### Films that contain silicon: band gap and ionisation energy

Calculations with r2SCAN+rVV10 in the unnamed code gave the band gap and ionisation energy listed here. The table holds 10 films that contain silicon.

| crystal | crystal structure | film | band gap (eV) | ionisation energy (eV) |
|---|---|---|---|---|
| SiC2(11-20) | P3m1 | 8.8 Å | 0.148 | 5.037 |
| Si2Sn(11-20) | P3m1 | 4.1 Å, H-capped | 2.241 | 5.151 |
| SiGeN2O(010) | Cm | 4.5 Å | 1.190 | 6.532 |
| Si3Ge(11-20) | R3m | 7.8 Å, H-capped | 1.391 | 4.791 |
| Si3PbC4(11-20) | P3m1 | 6.5 Å | 0.529 | 4.553 |
| Si2N2O(110) | Cmc2_1 | 9.4 Å | 4.205 | 6.910 |
| Si5C(100) | I-4m2 | 7.1 Å, H-capped | 0.338 | 4.201 |
| WSiC2(11-20) | P3m1 | 4.6 Å | 0.318 | 4.920 |
| Sr3SiO(100) | Pnma | 14.1 Å | 0.192 | 1.911 |
| Y2Si2O7(110) | C2/m | 16.1 Å | 4.804 | 6.561 |

As a rule, a higher ionisation energy comes with a larger band gap. The rule is not strict. Compare SiC2(11-20) with Si3PbC4(11-20). SiC2(11-20) has the higher ionisation energy: 5.037 eV against 4.553 eV. Its band gap is smaller, though: 0.148 eV against 0.529 eV.